# Crystals that contain aluminium compared by Poisson's ratio, elastic constant C11, elastic constant C12 and formation energy

Below are the Poisson's ratio, elastic constant C11, elastic constant C12 and formation energy of 15 crystals that contain aluminium. Each value comes from a PET-MAD-S 1.6 calculation carried out in UPET 0.3.1.

```
crystal         structure  Poisson's ratio  C11 (GPa)  C12 (GPa)  formation energy (eV/atom)
Nb3Al3C5         P6_3/mmc           0.2332        403        162                      -0.441
YScAlN3              P3m1           0.2359        356        124                      -1.742
Al3Rh          Cu3Au type           0.2928        203         99                      -0.541
Al2CuAu              P3m1           0.3517        127         76                      -0.073
Al2Cu        antifluorite           0.2380        169         68                      -0.202
Zr10AlGaSb6         P-31m           0.2579        187         63                      -0.840
Al5Pd              I4/mcm           0.2845        159         55                      -0.334
Al6AsP5              P3m1           0.2511        148         47                      -0.712
Al5GaAs6             P31m           0.2565        127         46                      -0.576
Al2GaIn2As5           R3m           0.2766        110         40                      -0.460
NaZn3Al            P6/mmm           0.3533         82         33                      -0.014
LiAlSn       half-Heusler           0.1942         89         31                      -0.232
Al2GaIn2Sb5           R3m           0.2831         83         30                      -0.231
Al2InBi3             P3m1           0.2732         78         27                      -0.020
NaAlGa3            P6/mmm           0.3851         61         27                      -0.011
```

Among these crystals, YScAlN3 has the lowest formation energy, -1.742 eV/atom, and NaAlGa3 the highest, -0.011 eV/atom. On the whole, the formation energy is lower where the elastic constant C11 is higher, although the rule is not strict.

One exception is Al2Cu, which has a higher elastic constant C11 than Al2GaIn2As5 (169 GPa against 110 GPa) but a higher formation energy (-0.202 eV/atom against -0.460 eV/atom). The same departure appears when Nb3Al3C5 is set against Al6AsP5, since Nb3Al3C5 has the higher elastic constant C11 of the two (403 GPa versus 148 GPa) while its formation energy is higher, at -0.441 eV/atom as opposed to -0.712 eV/atom.